Below are the lattice parameters c of 6 crystals of space group P-31m that contain nitrogen. The calculations used HSE06 as implemented in the unnamed plane-wave code. The mean atomic mass is not a calculated result. It follows directly from the formula.

| crystal | c (Å) | mean atomic mass (u) |
|---|---|---|
| Mn2FeC6N6 | 6.39 | 21 |
| Nb6CN2 | 4.95 | 66 |
| Ta2N | 4.92 | 125 |
| Ta6CN2 | 4.91 | 125 |
| V6CN2 | 4.45 | 38 |
| Cr2N | 4.30 | 39 |

The lattice parameter c is largest for Mn2FeC6N6, at 6.39 Å, and smallest for Cr2N, at 4.30 Å. In this table the mean atomic mass and the lattice parameter c show no clear relation. The lattice parameter c neither rises nor falls all the way along the series V6CN2 4.45 Å, Nb6CN2 4.95 Å, Ta6CN2 4.91 Å.